For 11 films that contain magnesium, the work function and density of states near the Fermi level were calculated with PBE using GPAW 26.7.0, and the results are collected in the following table.

```
crystal,crystal structure,film,work function (eV),DOS within 0.2 eV of the Fermi level (states/eV per atom)
MgAlAg2(110),Heusler,6.9 Å,4.25,0.36
Mg3Cd(10-11),P6_3/mmc,14.9 Å,3.82,0.38
MgCd(110),Pmma,8.2 Å,3.82,0.38
MgZn(100),–,"8 Å, Mg at the surface",3.49,0.40
MgIn(101),P4/mmm,13.1 Å,3.75,0.47
MgSnBi2(11-20),R3m,7.3 Å,4.49,0.69
MgCoCu(0001),–,"13 Å, Mg at the surface",4.21,0.71
MgAl2Cu(001),Cmcm,3.6 Å,4.08,0.82
SrMg2(10-10),P6_3/mmc,5.6 Å,2.66,0.85
Mg2Sc4Al3(11-20),–,"7 Å, Mg at the surface",3.95,1.15
YMg(110),CsCl type,16.1 Å,3.57,1.34
```

The density of states near the Fermi level spans from 0.36 states/eV per atom for MgAlAg2(110) up to 1.34 states/eV per atom for YMg(110). No clear relation between work function and density of states near the Fermi level appears in this table.